This entry lists 13 crystals of space group R-3m together with their mean nearest-neighbour distance, elastic constant C11 and band gap, which I obtained from rev-vdW-DF2 calculations in VASP. I did not calculate the mean atomic mass. It comes from the chemical formula alone.

```
crystal,mean nearest-neighbour distance (Å),C11 (GPa),band gap (eV),mean atomic mass (u)
SnTe2,3.0286,51.4,0.0,124.6
SnSe2,2.7455,95.5,0.3,92.2
HgCl2,2.7084,41.9,1.8,90.5
P2Te2Se,2.7244,114.4,0.2,79.2
As4Se3,2.6493,114.3,0.0,76.7
As,2.5583,135.7,0.0,74.9
MnBr2,2.6827,57.1,1.2,71.6
MgGa2Se4,2.4349,81.8,0.2,68.5
As3P,2.4252,132.7,0.0,63.9
CdCl2,2.6571,54.9,3.3,61.1
FeCl2,2.4498,74.9,0.0,42.2
CaCl2,2.7466,48.8,5.1,37.0
C,1.4235,1060.0,0.0,12.0
```

The elastic constant C11 ranges from 41.9 GPa for HgCl2 to 1060.0 GPa for C. I see the band gap and the elastic constant C11 moving in opposite directions in most cases: a crystal with a larger band gap usually has a lower elastic constant C11.

Compare SnSe2 with SnTe2: the first has the larger band gap (0.3 eV against 0.0 eV) and still the higher elastic constant C11 (95.5 GPa against 51.4 GPa). I see the same kind of exception for P2Te2Se and FeCl2. With 0.2 eV, P2Te2Se has a larger band gap than FeCl2 with 0.0 eV, but its elastic constant C11 of 114.4 GPa is higher than the 74.9 GPa of FeCl2.